Calculations with PBE in the unnamed plane-wave code gave density and volume per atom for 9 crystals that contain oxygen, as tabulated below. Mean atomic mass comes directly from the chemical formula, not from the calculations.

```
crystal   structure  mean atomic mass (u)  density (g/cm³)  volume per atom (Å³)
Zn4SO3         P3m1                    43             5.03                  14.1
CuO2          Fd-3m                    32             4.51                  11.7
Ta2SiO3      P6/mmm                    73             6.73                  18.0
MgZn4O         P3m1                    50             5.72                  14.6
Zr2Ta3O2     P6/mmm                   108             9.18                  19.6
SnBiO2       P6/mmm                    90             6.89                  21.7
La2SnO5        Cmcm                    60             5.51                  17.9
Na3AlO3        C2/m                    21             2.38                  14.3
GdO            Imm2                    87             7.32                  19.6
```

Values of volume per atom range from 11.7 Å³ for CuO2 to 21.7 Å³ for SnBiO2. Mean atomic mass generally follows volume per atom: crystals whose volume per atom is larger mostly have a higher mean atomic mass. The tendency does not hold for SnBiO2 and Zr2Ta3O2. With volume per atom values of 21.7 Å³ and 19.6 Å³, the mean atomic mass of SnBiO2 is lower: 90 u against 108 u.